Computed change in volume per atom, distance to the site's neighbours and substitution energy of point defects in crystals that contain oxygen

The table below lists the change in volume per atom, distance to the site's neighbours and substitution energy of 14 point defects in crystals that contain oxygen, all calculated with r2SCAN in the unnamed code.

```
crystal	crystal structure	defect	change in volume (%)	mean distance to neighbours (Å)	substitution energy (eV)
InBiO3	R3c	Ti-doped, cell of 40 atoms	-3.12	2.135	-3.3
Ca2Ta2O7	Fd-3m	S-doped, cell of 44 atoms	2.69	2.337	4.7
Ta2O5	Cmmm	Ti-doped, +0.8% biaxial strain in the (001) plane, cell of 42 atoms	-0.19	2.003	2.2
YBi2BrO4	P4/mmm	S-doped, cell of 32 atoms	-1.47	3.648	2.7
Sr3LiSbO6	R-3c	Mn-doped, cell of 44 atoms	1.53	2.284	3.0
Sc2AlInO6	R3	Si-doped, cell of 40 atoms	0.59	1.831	3.5
Ba2In2O5	Ima2	Ge-doped, cell of 36 atoms	-2.52	1.985	1.0
KNbO3	Amm2	Ba-doped, cell of 30 atoms	-0.57	2.820	-2.1
Ba2I2O	Ibam	P-doped, cell of 50 atoms	2.62	2.993	5.8
MgZnO2	R-3m	Bi-doped, cell of 32 atoms	6.63	2.334	5.3
CdO	rock salt	As-doped, cell of 32 atoms	4.46	2.564	4.8
BaTiO3	Amm2	S-doped, cell of 40 atoms	4.20	2.331	4.0
SrTiO3	I4/mcm	F-doped, cell of 40 atoms	0.68	2.114	-0.6
CuO	P4_2/mmc	F-doped, cell of 32 atoms	1.11	2.060	-0.6
```

The change in volume per atom is largest for Bi-doped MgZnO2 and smallest for Ti-doped InBiO3, with values of 6.63 % and -3.12 % respectively. Taken as a whole, the entries with a larger change in volume per atom also show a higher substitution energy in most cases. A case that does not fit is the comparison of F-doped SrTiO3 (change in volume per atom 0.68 %, substitution energy -0.6 eV) with S-doped YBi2BrO4 (change in volume per atom -1.47 %, substitution energy 2.7 eV), where the larger change in volume per atom is accompanied by a lower substitution energy. Only neutral defects are treated, and the energies assume that atoms are exchanged with the pure elements.